Listed below are 8 films with (110) faces together with their density of states near the Fermi level, surface energy, mean nearest-neighbour distance and work function, as obtained from calculations with rev-vdW-DF2 in CP2K 2026.2.

| crystal | crystal structure | film | DOS within 0.2 eV of the Fermi level (states/eV per atom) | surface energy (J/m²) | mean nearest-neighbour distance (Å) | work function (eV) |
|---|---|---|---|---|---|---|
| Hf2CN(110) | P4/mmm | 6.8 Å | 0.260 | 2.00 | 2.2311 | 3.15 |
| WSiGe(110) | I4mm | 18.4 Å | 0.502 | 2.19 | 2.5912 | 4.63 |
| CaHg(110) | CsCl type | 13.1 Å | 0.602 | 0.70 | 3.2370 | 3.33 |
| HfPdBi(110) | I4mm | 14.3 Å | 0.671 | 1.20 | 2.8356 | 4.16 |
| W(110) | bcc | 11.2 Å | 0.675 | 3.67 | 2.6947 | 5.02 |
| InP(110) | rock salt | 5.9 Å | 0.720 | 0.90 | 2.7265 | 4.89 |
| TiNbGa2(110) | Pmmm | 9.1 Å | 0.855 | 1.73 | 2.7392 | 4.86 |
| Ti2AlCu(110) | Pmmm | 9.2 Å | 1.129 | 1.93 | 2.6480 | 4.41 |

The largest mean nearest-neighbour distance in the table belongs to CaHg(110) (3.2370 Å), whereas the smallest mean nearest-neighbour distance is found for Hf2CN(110) (2.2311 Å). Ordering the crystals by mean nearest-neighbour distance shows that the surface energy mostly runs the other way. Those with a larger mean nearest-neighbour distance usually have a lower surface energy. Against this tendency, W(110) has a larger mean nearest-neighbour distance than Hf2CN(110) (2.6947 Å and 2.2311 Å) but a higher surface energy (3.67 J/m² and 2.00 J/m²).